Calculated outward shift of the neighbours and maximum shift of a host atom of point defects in crystals that contain gallium

Listed here are 9 point defects in crystals that contain gallium with their outward shift of the neighbours and maximum shift of a host atom, all calculated with PBE using the unnamed plane-wave code.

| crystal | crystal structure | defect | mean outward shift of neighbours (Å) | max. shift of a host atom (Å) |
|---|---|---|---|---|
| Ga4In3As2P5 | Cm | As-on-Ga antisite (site 2 of 4), cell of 28 atoms | 0.12 | 0.16 |
| AlGa3O6 | Cm | Al vacancy, cell of 39 atoms | 0.25 | 0.46 |
| ScAl3Ga2N6 | C2/m | Sc-on-Ga antisite, cell of 36 atoms | 0.04 | 0.05 |
| Al5GaN6 | Cm | Ga-on-Al antisite (site 3 of 5), cell of 36 atoms | 0.05 | 0.06 |
| ScGaIn2O6 | R3 | Sc vacancy, cell of 39 atoms | 0.21 | 0.37 |
| AlGaIn2N4 | P3m1 | Al vacancy, cell of 31 atoms | 0.33 | 0.34 |
| GaAuGeSe4 | I-4 | Ge-on-Se antisite, cell of 35 atoms | 0.03 | 0.33 |
| GaSb | zinc blende | Ga-on-Sb antisite, cell of 32 atoms | -0.17 | 0.17 |
| GaInCuO4 | R3m | O vacancy (next to 1 Ga), cell of 27 atoms | 0.35 | 0.45 |

The maximum shift of a host atom ranges from 0.05 Å for the Sc-on-Ga antisite in ScAl3Ga2N6 to 0.46 Å for the Al vacancy in AlGa3O6. Where the maximum shift of a host atom is larger, the outward shift of the neighbours is generally larger too. Compare the Ge-on-Se antisite in GaAuGeSe4 with the As-on-Ga antisite in Ga4In3As2P5: the maximum shift of a host atom is 0.33 Å for the Ge-on-Se antisite in GaAuGeSe4 and 0.16 Å for the As-on-Ga antisite in Ga4In3As2P5, so larger for the Ge-on-Se antisite in GaAuGeSe4, whereas the outward shift of the neighbours of the Ge-on-Se antisite in GaAuGeSe4, 0.03 Å, is smaller than that of the As-on-Ga antisite in Ga4In3As2P5, 0.12 Å.